Below are c-axis phonon-limited resistivity at 300 K, electron mean free path at 300 K, formation energy and c-axis product of resistivity and mean free path of 10 crystals of space group P4/mmm that contain tungsten. All values come from PBEsol calculations in the unnamed code.

```json
[
  {"crystal": "PtWMo2", "c-axis phonon-limited resistivity at 300 K (μΩ cm)": 12.0, "electron mean free path at 300 K (nm)": 5.1, "formation energy (eV/atom)": -0.084, "c-axis product of resistivity and mean free path (×10⁻¹⁶ Ω m²)": 5.3},
  {"crystal": "TaVW2", "c-axis phonon-limited resistivity at 300 K (μΩ cm)": 6.5, "electron mean free path at 300 K (nm)": 11.0, "formation energy (eV/atom)": -0.039, "c-axis product of resistivity and mean free path (×10⁻¹⁶ Ω m²)": 5.9},
  {"crystal": "TaW3", "c-axis phonon-limited resistivity at 300 K (μΩ cm)": 3.9, "electron mean free path at 300 K (nm)": 25.5, "formation energy (eV/atom)": -0.093, "c-axis product of resistivity and mean free path (×10⁻¹⁶ Ω m²)": 8.9},
  {"crystal": "NbW3", "c-axis phonon-limited resistivity at 300 K (μΩ cm)": 3.9, "electron mean free path at 300 K (nm)": 25.3, "formation energy (eV/atom)": -0.061, "c-axis product of resistivity and mean free path (×10⁻¹⁶ Ω m²)": 8.9},
  {"crystal": "Ti2CuW", "c-axis phonon-limited resistivity at 300 K (μΩ cm)": 26.7, "electron mean free path at 300 K (nm)": 3.5, "formation energy (eV/atom)": -0.077, "c-axis product of resistivity and mean free path (×10⁻¹⁶ Ω m²)": 9.5},
  {"crystal": "IrW", "c-axis phonon-limited resistivity at 300 K (μΩ cm)": 7.8, "electron mean free path at 300 K (nm)": 12.8, "formation energy (eV/atom)": -0.294, "c-axis product of resistivity and mean free path (×10⁻¹⁶ Ω m²)": 9.7},
  {"crystal": "TaW2Mo", "c-axis phonon-limited resistivity at 300 K (μΩ cm)": 4.0, "electron mean free path at 300 K (nm)": 26.8, "formation energy (eV/atom)": -0.081, "c-axis product of resistivity and mean free path (×10⁻¹⁶ Ω m²)": 9.7},
  {"crystal": "AlIr2W", "c-axis phonon-limited resistivity at 300 K (μΩ cm)": 4.6, "electron mean free path at 300 K (nm)": 30.4, "formation energy (eV/atom)": -0.613, "c-axis product of resistivity and mean free path (×10⁻¹⁶ Ω m²)": 14.0},
  {"crystal": "Ti2InW", "c-axis phonon-limited resistivity at 300 K (μΩ cm)": 37.7, "electron mean free path at 300 K (nm)": 4.8, "formation energy (eV/atom)": -0.213, "c-axis product of resistivity and mean free path (×10⁻¹⁶ Ω m²)": 14.1},
  {"crystal": "Ru3WSi2", "c-axis phonon-limited resistivity at 300 K (μΩ cm)": 35.7, "electron mean free path at 300 K (nm)": 11.0, "formation energy (eV/atom)": -0.508, "c-axis product of resistivity and mean free path (×10⁻¹⁶ Ω m²)": 26.5}
]
```

The formation energy ranges from -0.613 eV/atom for AlIr2W to -0.039 eV/atom for TaVW2. Where the c-axis product of resistivity and mean free path is larger, the formation energy is mostly lower. One exception is NbW3 compared with PtWMo2: its c-axis product of resistivity and mean free path is larger (8.9 ×10⁻¹⁶ Ω m² against 5.3 ×10⁻¹⁶ Ω m²), but its formation energy is higher (-0.061 eV/atom against -0.084 eV/atom). Of the crystals listed, 3 contain tantalum. Their mean formation energy is -0.071 eV/atom, compared with -0.264 eV/atom for the others. AlIr2W and Ti2InW have nearly the same c-axis product of resistivity and mean free path (14.0 ×10⁻¹⁶ Ω m² and 14.1 ×10⁻¹⁶ Ω m²) but clearly different formation energy (-0.613 eV/atom and -0.213 eV/atom).